We look at 8 chromium vacancies in this table. The maximum shift of a host atom and outward shift of the neighbours were calculated with r2SCAN, using VASP.

```
crystal   crystal structure                                      defect  max. shift of a host atom (Å)  mean outward shift of neighbours (Å)
CaCrF4               I4/mcm                Cr vacancy, cell of 23 atoms                           0.94                                 0.326
ZnCr2O4            I4_1/amd                Cr vacancy, cell of 27 atoms                           0.23                                 0.168
Cr4Se3S3                 R3  Cr vacancy (site 3 of 4), cell of 29 atoms                           0.20                                -0.016
CrGeTe3                   –         Cr vacancy, sheet, cell of 29 atoms                           0.20                                 0.195
CrSiTe3                   –         Cr vacancy, sheet, cell of 29 atoms                           0.18                                 0.181
ZnCr2Se4             spinel                Cr vacancy, cell of 27 atoms                           0.10                                 0.040
CrSi2                P6_222                Cr vacancy, cell of 26 atoms                           0.07                                -0.030
CrB                    Cmcm                Cr vacancy, cell of 23 atoms                           0.05                                -0.042
```

Of all crystals here, the Cr vacancy in CaCrF4 has the largest maximum shift of a host atom: 0.94 Å. The Cr vacancy in CrB has the smallest maximum shift of a host atom: 0.05 Å. Compare the outward shift of the neighbours with the maximum shift of a host atom. On the whole, a larger outward shift of the neighbours comes with a larger maximum shift of a host atom. Take the Cr vacancy in CrGeTe3 and the Cr vacancy in ZnCr2O4. The outward shift of the neighbours of the Cr vacancy in CrGeTe3 is larger, 0.195 Å against 0.168 Å. But its maximum shift of a host atom is smaller, 0.20 Å against 0.23 Å.